**A comparison of formation energy and volume per atom in crystals that contain lanthanum**

This table reports calculated formation energy and volume per atom for 14 crystals that contain lanthanum. All values come from PBE calculations performed in GPAW.

```
crystal     structure  formation energy (eV/atom)  volume per atom (Å³)
KLaIrO4          I4mm                     -1.8050                14.084
LaNiPt4          Cmmm                     -0.6881                18.105
LaZn3C2        P6/mmm                      0.6355                13.944
La2MnFeO6       Fm-3m                     -2.4499                11.864
LaSc2AlO6       P-3m1                     -3.0366                13.350
La2CrFeO6       Fm-3m                     -2.4830                12.065
LaIr2Si2       I4/mmm                     -1.0133                17.818
CsLaIrO4         I4mm                     -1.6167                15.251
LaAl2Ge2        P-3m1                     -0.4699                22.914
KLaAl2Ge2        Pmm2                     -0.3187                25.599
LaZn        CsCl type                     -0.3112                26.602
LaCo2Si2       I4/mmm                     -0.7180                16.194
LaAlGe         I4_1md                     -0.7099                23.736
BaLaAl2Ge2       Pmm2                     -0.5436                26.063
```

LaZn3C2 shows the highest formation energy in the set, 0.6355 eV/atom, while the lowest formation energy, -3.0366 eV/atom, is found for LaSc2AlO6. A positive relation between volume per atom and formation energy is apparent. Crystals whose volume per atom is larger generally have a higher formation energy, though not in every case. LaAlGe and LaZn3C2 go against this tendency. LaAlGe has the larger volume per atom of the two (23.736 Å³ against 13.944 Å³). Yet its formation energy is lower: -0.7099 eV/atom against 0.6355 eV/atom. Crystals that contain oxygen, 5 in number, show a mean formation energy of -2.2782 eV/atom, while the others show -0.4597 eV/atom. Although KLaIrO4 and LaZn3C2 are close in volume per atom, at 14.084 Å³ and 13.944 Å³, their formation energy differs markedly, being -1.8050 eV/atom and 0.6355 eV/atom respectively.